# Mean nearest-neighbour distance, formation energy and density of states near the Fermi level of crystals that contain gallium

The following table covers 11 crystals that contain gallium and gives their mean nearest-neighbour distance, formation energy and density of states near the Fermi level as calculated with PBEsol in VASP. We take the mean atomic mass from the formula. It is not a calculation result.

```
crystal     structure  mean nearest-neighbour distance (Å)  mean atomic mass (u)  formation energy (eV/atom)  DOS within 0.2 eV of the Fermi level (states/eV per atom)
ZnGa2GeO6       P-6m2                                1.883                 37.34                       −1.58                                                      0.071
Cs2GaAgCl6     P4/mmm                                2.658                 65.61                       −1.37                                                      0.111
GaAgSO           P3m1                                2.147                 56.41                       −0.55                                                      0.388
Ti4Al3Ga         Cmmm                                2.782                 42.77                       −0.44                                                      0.858
Cr3GaB4          Pmmm                                1.947                 33.62                       −0.40                                                      0.556
GaFe3N          Pm-3m                                2.020                 50.25                       −0.29                                                      1.077
GaBAsN           Pmm2                                1.822                 42.37                       −0.12                                                      0.363
GaSb        NiAs type                                2.864                 95.74                        0.05                                                      0.565
Ga2In2Sb3N        R3m                                2.451                 93.55                        0.09                                                      0.166
GaBSb2           P3m1                                2.380                 81.01                        0.31                                                      0.104
Cr3GaP          Pm-3m                                2.288                 51.34                        0.46                                                      0.875
```

GaSb tops the table in mean nearest-neighbour distance with 2.864 Å. GaBAsN sits at the bottom with 1.822 Å. In general, where the mean nearest-neighbour distance is larger, the mean atomic mass is higher too.

Ti4Al3Ga and GaAgSO go the other way. Ti4Al3Ga has the larger mean nearest-neighbour distance, 2.782 Å against 2.147 Å, and still its mean atomic mass is lower, 42.77 u against 56.41 u. The pair of Cr3GaB4 and GaBAsN likewise runs against the trend. Although Cr3GaB4 has a larger mean nearest-neighbour distance (1.947 Å, against 1.822 Å), its mean atomic mass is lower, at 33.62 u compared with 42.37 u for GaBAsN.